Below, density of states near the Fermi level, distance to the site's neighbours and change in volume per atom for 9 point defects in crystals that contain molybdenum. All of it was calculated in the unnamed code at the r2SCAN level.

\begin{tabular}{lrrrrr}
\hline
crystal & crystal structure & defect & DOS within 0.4 eV of the Fermi level (states/eV per atom) & mean distance to neighbours (Å) & change in volume (\%) \\
\hline
TaNbMo4P6 & Cm & Sb-doped, cell of 24 atoms & 0.4 & 2.656 & 2.958 \\
MoSiC & I4mm & Ga-doped, cell of 27 atoms & 0.5 & 2.578 & 2.729 \\
TiW2MoO8 & Cm & 6.25\% N & 0.2 & 1.943 & 2.276 \\
MoN & P6\_3mc & 12.5\% Ir & 0.3 & 2.256 & 1.063 \\
TiMoSi & Ima2 & Al-doped, cell of 24 atoms & 0.7 & 2.584 & 0.874 \\
Mo & bcc & 12.5\% W & 0.5 & 2.730 & 0.104 \\
Mo3Ge & Pm-3n & 8.33\% W & 0.5 & 2.866 & 0.078 \\
W3Mo2 & I4/mmm & Ti-doped, cell of 25 atoms & 0.4 & 2.743 & -0.184 \\
Ir3Mo & P6\_3/mmc & Ni-doped, cell of 24 atoms & 0.6 & 2.706 & -0.838 \\
\hline
\end{tabular}

Looking at distance to the site's neighbours, the range runs from 1.943 Å for TiW2MoO8 with 6.25% N up to 2.866 Å for Mo3Ge with 8.33% W. On the whole, the crystals with a larger change in volume per atom are the ones with a smaller distance to the site's neighbours. Compare Sb-doped TaNbMo4P6 and MoN with 12.5% Ir. The change in volume per atom of Sb-doped TaNbMo4P6 is larger (2.958 % against 1.063 %), but its distance to the site's neighbours is larger (2.656 Å against 2.256 Å).